The values below are density, mean nearest-neighbour distance and minimum direct gap of 10 crystals that contain oxygen, computed with PBE as implemented in GPAW.

<table>
<tr><th>crystal</th><th>density (g/cm³)</th><th>mean nearest-neighbour distance (Å)</th><th>minimum direct gap (eV)</th></tr>
<tr><td>GePb2O6 (C2)</td><td>7.8</td><td>1.96</td><td>0.41</td></tr>
<tr><td>HfZn2PbO6 (R3)</td><td>8.3</td><td>2.04</td><td>1.50</td></tr>
<tr><td>CaTiO3 (Pnma)</td><td>3.9</td><td>2.05</td><td>2.41</td></tr>
<tr><td>Ta2O5 (Pmm2)</td><td>8.2</td><td>1.95</td><td>2.67</td></tr>
<tr><td>Zn2SiO4 (I-42d)</td><td>4.5</td><td>1.76</td><td>2.72</td></tr>
<tr><td>Ba2ZnWO6 (Fm-3m)</td><td>7.4</td><td>2.16</td><td>3.09</td></tr>
<tr><td>Zr2TiSiO8 (I-4)</td><td>5.1</td><td>1.83</td><td>3.39</td></tr>
<tr><td>BaSrZrHfO6 (F-43m)</td><td>6.7</td><td>2.27</td><td>3.42</td></tr>
<tr><td>TiSi2O6 (C2)</td><td>2.4</td><td>1.66</td><td>4.22</td></tr>
<tr><td>SiGeO4 (Cm)</td><td>2.4</td><td>1.67</td><td>4.35</td></tr>
</table>

The minimum direct gap ranges from 0.41 eV for GePb2O6 to 4.35 eV for SiGeO4. Where the minimum direct gap is larger, the density is usually lower. Ba2ZnWO6 has a larger minimum direct gap than CaTiO3 (3.09 eV against 2.41 eV), yet its density is higher: 7.4 g/cm³ against 3.9 g/cm³. Ta2O5 and Zn2SiO4 have nearly the same minimum direct gap, 2.67 eV and 2.72 eV, but clearly different density: 8.2 g/cm³ against 4.5 g/cm³. A mean minimum direct gap of 3.67 eV holds for the 4 crystals that contain silicon, and a mean of 2.25 eV for all others.

Volumes from PBE are usually slightly larger than measured ones, which makes the densities slightly too low.